The table lists the minimum direct gaps of 11 crystals of two elements, calculated with LDA in GPAW. The calculations start from structures relaxed earlier with PBEsol. The mean atomic mass is not a result of the calculations but follows from the formula.

```
crystal     structure  minimum direct gap (eV)  mean atomic mass (u)
In2O3            R-3c                     1.12                  55.5
SiO2               P1                     5.64                  20.0
WS3            P4/ncc                     0.98                  70.0
MgSe      zinc blende                     2.33                  51.6
Si5Ge            P2/m                     0.58                  35.5
Sn3N4           Fd-3m                     0.50                  58.9
Be2C     antifluorite                     4.20                  10.0
PbF2             Pnma                     4.37                  81.7
Al2Se3           R-3c                     1.22                  58.2
Si5Ge            P3m1                     1.34                  35.5
HfO2           P2_1/c                     3.94                  70.2
```

No evident pattern links the minimum direct gap to the mean atomic mass among these crystals. Averaged over the 3 crystals that contain oxygen, the minimum direct gap is 3.57 eV, against 1.94 eV for the rest. At the extremes of minimum direct gap stand SiO2 with 5.64 eV and Sn3N4 with 0.50 eV.